### Computed mean nearest-neighbour distance and density of states near the Fermi level for crystals of space group P6_3/mmc

For 7 crystals of space group P6_3/mmc, the mean nearest-neighbour distance and density of states near the Fermi level given here were obtained from PBEsol calculations carried out with the unnamed plane-wave code. Unlike the other columns, the mean atomic mass is derived from the formula rather than calculated.

| crystal | mean nearest-neighbour distance (Å) | mean atomic mass (u) | DOS within 0.2 eV of the Fermi level (states/eV per atom) |
|---|---|---|---|
| Pt2Si3 | 2.4554 | 94.9 | 0.290 |
| HgSe | 2.6240 | 139.8 | 0.406 |
| CaPb2 | 3.2841 | 151.5 | 0.431 |
| Al3Ag | 2.6277 | 47.2 | 0.433 |
| Mn3Pt | 2.4012 | 90.0 | 0.545 |
| VP | 2.3476 | 41.0 | 0.980 |
| DyZnTl | 2.8826 | 144.1 | 2.224 |

The mean nearest-neighbour distance is largest for CaPb2, at 3.2841 Å, and smallest for VP, at 2.3476 Å. The mean nearest-neighbour distance and the mean atomic mass tend to rise together: where the mean nearest-neighbour distance is larger, the mean atomic mass is mostly higher too.

Al3Ag and Pt2Si3 go against this: Al3Ag has the larger mean nearest-neighbour distance of the two (2.6277 Å against 2.4554 Å), yet its mean atomic mass is lower (47.2 u against 94.9 u). HgSe and Al3Ag have nearly the same mean nearest-neighbour distance, 2.6240 Å and 2.6277 Å, but clearly different values of the mean atomic mass, 139.8 u and 47.2 u.